Calculated densities of crystals of four elements

For 10 crystals of four elements, the densities were calculated with PET-OMat-S+D3(BJ), using UPET, and the results are collected in the table. Unlike the other columns, the mean atomic mass needs no calculation. It is fixed by the chemical formula.

| crystal | density (g/cm³) | mean atomic mass (u) |
|---|---|---|
| Sc2AlInN4 (C2/m) | 5.496 | 36.0 |
| HfTiGe2O8 (Pmm2) | 6.151 | 41.6 |
| AlAsSe2S2 (P-4) | 3.450 | 54.0 |
| Na2La2SbCl5 (I4/mmm) | 3.099 | 62.3 |
| Al3Ga2SbAs4 (R3m) | 4.429 | 64.2 |
| ZnCdBrN (R3m) | 6.785 | 67.9 |
| MgZn2TeSe2 (P3m1) | 4.747 | 73.4 |
| In5CuSe4S4 (Cmm2) | 4.973 | 77.3 |
| Cd4TeSeS2 (Cm) | 5.287 | 90.0 |
| AlInBiAs (R3m) | 5.834 | 106.4 |

The density spans from 3.099 g/cm³ for Na2La2SbCl5 to 6.785 g/cm³ for ZnCdBrN. Between the mean atomic mass and the density, no consistent trend can be seen here.